**Crystals of four elements: calculated band gaps**

The following table summarises calculated band gaps for 10 crystals of four elements, obtained with r2SCAN in VASP 6.6.1. All structures entering these calculations had previously been relaxed with rev-vdW-DF2. The column for the mean atomic mass requires no calculation, as its values are determined by the chemical formula alone.

```
crystal             mean atomic mass (u)  band gap (eV)
Ta2Mo2Te7Se (P3m1)                 127.2          0.000
InGeSb3Te7 (P3m1)                  120.5          0.000
WMoTe2S2 (P3m1)                     99.9          0.296
WMoTe3S (Imm2)                     115.8          0.392
AlGaB2N4 (Pmm2)                     21.8          3.046
PtSn4Se8S2 (P3m1)                   91.1          0.162
ZnCu2WO4 (P4/mmm)                   55.0          0.000
Pb8TeSe5S2 (Pm)                    140.3          0.518
SnPbAsP (R3m)                      108.0          0.338
VMnBr2N2 (P-6m2)                    49.0          0.000
```

No clear relation between the mean atomic mass and the band gap is apparent in this table.